# A table of linear thermal expansion coefficient at 300 K and isotopically pure lattice thermal conductivity at 300 K for crystals of space group P-43m that contain sulfur

Using PBEsol in VASP, we calculated the linear thermal expansion coefficient at 300 K and isotopically pure lattice thermal conductivity at 300 K of 10 crystals of space group P-43m that contain sulfur, and the results are listed below.

| crystal | linear thermal expansion at 300 K (×10⁻⁶/K) | lattice thermal conductivity at 300 K, single isotopes (W/(m K)) |
|---|---|---|
| Hg4TeS3 | 3.1 | 1 |
| ZnHg3S4 | 4.5 | 1 |
| Zn3HgS4 | 6.2 | 6 |
| Cd4Se3S | 3.9 | 8 |
| Zn4Te3S | 8.2 | 10 |
| Mg3ZnS4 | 5.0 | 15 |
| Zn4TeS3 | 7.4 | 16 |
| Zn4SeS3 | 6.8 | 22 |
| Be4Te3S | 7.5 | 43 |
| Be4TeS3 | 6.9 | 55 |

At the top end of the linear thermal expansion coefficient at 300 K range sits Zn4Te3S with 8.2 ×10⁻⁶/K, and at the bottom end sits Hg4TeS3 with 3.1 ×10⁻⁶/K. A larger linear thermal expansion coefficient at 300 K mostly comes with a higher isotopically pure lattice thermal conductivity at 300 K in this table, though not in every case. Exceptions exist. Take Zn4Te3S: its linear thermal expansion coefficient at 300 K, 8.2 ×10⁻⁶/K, is larger than that of Zn4SeS3, 6.8 ×10⁻⁶/K. Yet its isotopically pure lattice thermal conductivity at 300 K, 10 W/(m K), is lower than that of Zn4SeS3, 22 W/(m K).